Results for crystals that contain tungsten: elastic constant C12 and density

We start with 14 crystals that contain tungsten. Their elastic constant C12 and density were calculated with PET-OMat-S in UPET, and the table shows the results.

<table>
<tr><th>crystal</th><th>C12 (GPa)</th><th>density (g/cm³)</th></tr>
<tr><td>NiWF6 (R-3)</td><td>−3.2</td><td>5.186</td></tr>
<tr><td>TaWS8 (P422)</td><td>38.6</td><td>5.632</td></tr>
<tr><td>Ga3In3WO12 (R3)</td><td>89.1</td><td>6.884</td></tr>
<tr><td>Mg4WSiO8 (P3m1)</td><td>99.0</td><td>4.445</td></tr>
<tr><td>KCuWN2 (P-4m2)</td><td>113.3</td><td>6.142</td></tr>
<tr><td>TaAl6W (P4/mmm)</td><td>131.0</td><td>6.990</td></tr>
<tr><td>Ti3VWC5 (R3m)</td><td>148.2</td><td>7.284</td></tr>
<tr><td>Hf2W2C3 (R-3m)</td><td>157.2</td><td>14.108</td></tr>
<tr><td>TaNb2W5 (I4/mmm)</td><td>181.0</td><td>15.841</td></tr>
<tr><td>V2Ir9W (R3m)</td><td>208.7</td><td>19.492</td></tr>
<tr><td>W3Mo2N5 (P-6m2)</td><td>210.1</td><td>13.117</td></tr>
<tr><td>ZrWC2 (P4/mmm)</td><td>222.0</td><td>10.737</td></tr>
<tr><td>Ru2W (P-3m1)</td><td>257.1</td><td>14.332</td></tr>
<tr><td>TaNbW2CN3 (P4mm)</td><td>353.3</td><td>13.550</td></tr>
</table>

If you sort the table by density, you will find that a higher density generally means a higher elastic constant C12. Not every pair follows this pattern. Compare V2Ir9W and TaNbW2CN3: V2Ir9W has the higher density, 19.492 g/cm³ to 13.550 g/cm³, and still its elastic constant C12, 208.7 GPa, is lower than the 353.3 GPa of TaNbW2CN3. The elastic constant C12 is highest for TaNbW2CN3 (353.3 GPa) and lowest for NiWF6 (−3.2 GPa).